Formation energy, mean nearest-neighbour distance and band gap for a set of crystals that contain germanium

Here we look at 10 crystals that contain germanium. Their formation energy, mean nearest-neighbour distance and band gap were calculated in VASP 6.6.1 with HSE06, and the table below shows the results. The column with the mean atomic mass is derived from the formula and does not come from the calculations.

| crystal | structure | formation energy (eV/atom) | mean nearest-neighbour distance (Å) | band gap (eV) | mean atomic mass (u) |
|---|---|---|---|---|---|
| BeCdGe2As4 | I-4 | -0.17 | 2.3705 | 1.05 | 71 |
| Cu2GePbSe2S2 | C2 | -0.40 | 2.3669 | 1.71 | 79 |
| ZrGe2SnO6 | P4/mmm | -1.53 | 2.1740 | 2.52 | 45 |
| GeSnS4 | I-4 | -0.37 | 2.2478 | 3.40 | 53 |
| MgGe2SeS2 | I4/mmm | -0.55 | 2.6831 | 0.87 | 52 |
| Mg2TiGeO6 | C2/m | -2.56 | 1.9372 | 3.91 | 27 |
| CdCu2GeS4 | Aem2 | -0.50 | 2.2908 | 1.46 | 55 |
| GeSnO3 | cubic perovskite | -0.96 | 2.1675 | 3.03 | 48 |
| Ga2GeSe | I-42d | -0.35 | 2.4662 | 1.12 | 73 |
| Zn2GeSnP4 | I-4 | -0.26 | 2.3724 | 1.95 | 56 |

On the whole, the mean nearest-neighbour distance falls as the band gap rises: where the band gap is larger, the mean nearest-neighbour distance is usually smaller. You can see an exception in Zn2GeSnP4 and CdCu2GeS4: Zn2GeSnP4 has the larger band gap of the two, 1.95 eV compared with 1.46 eV, and still its mean nearest-neighbour distance (2.3724 Å) is larger than that of CdCu2GeS4 (2.2908 Å). As for the mean nearest-neighbour distance, the two ends of the range are marked by MgGe2SeS2 with 2.6831 Å and by Mg2TiGeO6 with 1.9372 Å.